For 13 crystals that contain mercury, the minimum optical phonon frequency, density and volume per atom were calculated with PBE+D3 using CP2K 2026.2, and the table gives the results.

| crystal | structure | min. optical phonon at Γ (cm⁻¹) | density (g/cm³) | volume per atom (Å³) |
|---|---|---|---|---|
| K4HgAs2 | R-3m | 31 | 3.12 | 38.5 |
| HgTe | wurtzite | 12 | 7.62 | 35.8 |
| HgTe | P6_3mc | 13 | 7.62 | 35.8 |
| CuAgHgI4 | P222 | -76 | 5.87 | 35.5 |
| CdHgBr4 | P-4m2 | 11 | 5.20 | 33.7 |
| ZnHg2Te3 | I-4m2 | 15 | 7.08 | 33.2 |
| Hg2TeSe | R3m | 14 | 7.73 | 32.6 |
| HgPbSe2 | R3m | 15 | 7.27 | 32.3 |
| CdHgTeSe | R3m | 20 | 6.70 | 32.2 |
| HgCdSe2 | P3m1 | 17 | 6.67 | 29.3 |
| ZnHgTeSe | R3m | -45 | 6.75 | 29.0 |
| Hg3SeS2 | C2 | 30 | 8.30 | 24.8 |
| Zn2HgSe3 | Immm | -62 | 7.63 | 20.6 |

No clear link between the minimum optical phonon frequency and the density appears in these data. Phonon frequencies below zero in this table are imaginary frequencies and mark the structure as unstable in this form.